**Table of lattice parameters c for crystals of space group P31m that contain phosphorus**

This table gives calculated lattice parameters c for 19 crystals of space group P31m that contain phosphorus. The method is PET-OMat-S, and the calculations were done in UPET. The mean atomic mass is not a calculated result. It follows from the chemical formula.

\begin{tabular}{lrr}
\hline
crystal & mean atomic mass (u) & c (Å) \\
\hline
GaB5P6 & 26 & 5.47 \\
Al3B3SbP2N3 & 28 & 5.47 \\
Al6P5N & 28 & 6.13 \\
Ga6P5N & 49 & 6.20 \\
Ga6As3P2N & 60 & 6.35 \\
Al5GaP6 & 33 & 6.38 \\
AlGa5P6 & 47 & 6.39 \\
Al6As5P & 47 & 6.59 \\
Ga5InAs3P3 & 65 & 6.62 \\
AlGa2In3P6 & 58 & 6.66 \\
GaIn5P6 & 69 & 6.81 \\
AlGa2In3As3P3 & 69 & 6.82 \\
Al2In3BSb3P3 & 72 & 6.85 \\
Ga6Sb3AsP2 & 77 & 6.88 \\
Al3In3SbAs3P2 & 69 & 6.90 \\
Al3Ga3Sb3As2P & 70 & 6.90 \\
Ga6Sb3As2P & 80 & 6.91 \\
GaIn5As3P3 & 80 & 6.96 \\
Al3In3Sb2AsP3 & 70 & 7.02 \\
\hline
\end{tabular}

As a rule here, the mean atomic mass is higher in crystals whose lattice parameter c is larger. Not every crystal fits. Al6As5P has the larger lattice parameter c (6.59 Å, against 6.35 Å for Ga6As3P2N) but the lower mean atomic mass (47 u, against 60 u). The lattice parameter c alone does not settle the mean atomic mass. Ga6As3P2N and Al5GaP6 are close in lattice parameter c (6.35 Å, 6.38 Å) yet differ clearly in mean atomic mass (60 u, 33 u). Crystals that contain boron, 3 in all, average 5.93 Å in lattice parameter c, against 6.66 Å for the rest.